For 13 films with (11-20) faces, the band gap, electron affinity and ionisation energy were computed with PBEsol using Quantum ESPRESSO 7.5, and the results are given in the table.

```
crystal	crystal structure	film	band gap (eV)	electron affinity (eV)	ionisation energy (eV)
Li2IBr(11-20)	–	8 Å, I at the surface	4.538	2.26	6.795
Ge3Sn(11-20)	R3m	4.2 Å, H-capped	1.598	3.30	4.901
Na2PdC2(11-20)	P-3m1	6.7 Å	0.530	3.46	3.994
Si(11-20)	P6_3/mmc	11.5 Å, H-capped	1.062	3.55	4.615
ZnCdTe2(11-20)	R3m	6.6 Å	1.519	3.71	5.230
ScInSeS(11-20)	–	7 Å, Se at the surface	0.998	3.76	4.756
ZnCd4Te5(11-20)	R3m	9.1 Å	1.478	3.79	5.271
Al2GaN3(11-20)	P3m1	4.7 Å	1.492	3.87	5.363
Pb2TeS(11-20)	P3m1	8.6 Å	0.598	3.89	4.489
Ga3SbAsP(11-20)	P3m1	8.1 Å	0.811	4.07	4.879
Al2B3As5(11-20)	R3m	7.2 Å	0.559	4.55	5.111
InAgO2(11-20)	R-3m	9.9 Å	0.441	4.67	5.108
AlGaO3(11-20)	R3c	4.9 Å	2.076	4.76	6.840
```

- Values of the ionisation energy extend from 6.840 eV in the case of AlGaO3(11-20) to 3.994 eV in the case of Na2PdC2(11-20).
- Across the table, the ionisation energy is usually higher where the band gap is larger.
- Compared with Al2B3As5(11-20), Si(11-20) has a larger band gap (1.062 eV versus 0.559 eV) but a lower ionisation energy (4.615 eV versus 5.111 eV), contrary to the general pattern.
- For the 3 crystals that contain aluminium, the mean ionisation energy comes to 5.771 eV, whereas the other crystals average 5.004 eV.